# Calculated ionisation energy and mean nearest-neighbour distance for films with (010) faces

Scope: 15 films with (010) faces. Quantities: ionisation energy and mean nearest-neighbour distance. All were calculated with PBE in the unnamed code.

| crystal | crystal structure | film | ionisation energy (eV) | mean nearest-neighbour distance (Å) |
|---|---|---|---|---|
| Cs6InAs3(010) | P2_1/m | 12.9 Å | 1.9 | 3.230 |
| Lu2YN3(010) | Immm | 7.2 Å | 3.1 | 2.334 |
| TaNO(010) | P2_1/c | 5.1 Å | 3.3 | 1.928 |
| Sc3Al2N5(010) | Immm | 8.9 Å | 3.9 | 2.118 |
| SnPbTe2(010) | C2/m | 4.6 Å | 4.5 | 3.004 |
| GaIn2Sb2As(010) | Cm | 4.5 Å | 4.9 | 2.592 |
| AlGaInAs3(010) | Imm2 | 8.3 Å | 5.0 | 2.503 |
| Pt3Te4Se2(010) | Cm | 4.0 Å | 5.0 | 2.499 |
| Al2InAs3(010) | Imm2 | 18.7 Å | 5.1 | 2.498 |
| Cd2SiO4(010) | Pbam | 9.7 Å | 5.2 | 1.925 |
| In5As2P3(010) | Cm | 4.3 Å | 5.3 | 2.541 |
| Ga2In3As2P3(010) | Cm | 4.1 Å | 5.3 | 2.413 |
| Al6As5P(010) | Cm | 18.1 Å | 5.4 | 2.433 |
| LiInSe2(010) | Pna2_1 | 17.1 Å | 6.0 | 2.561 |
| ZrO2(010) | – | 10 Å, O at the surface | 7.0 | 2.070 |

The ionisation energy ranges from 1.9 eV for Cs6InAs3(010) to 7.0 eV for ZrO2(010). In this table the ionisation energy and the mean nearest-neighbour distance show no clear relation. Grouped by whether they contain nitrogen: mean ionisation energy is 3.4 eV for the 3 that do and 5.0 eV for those that do not.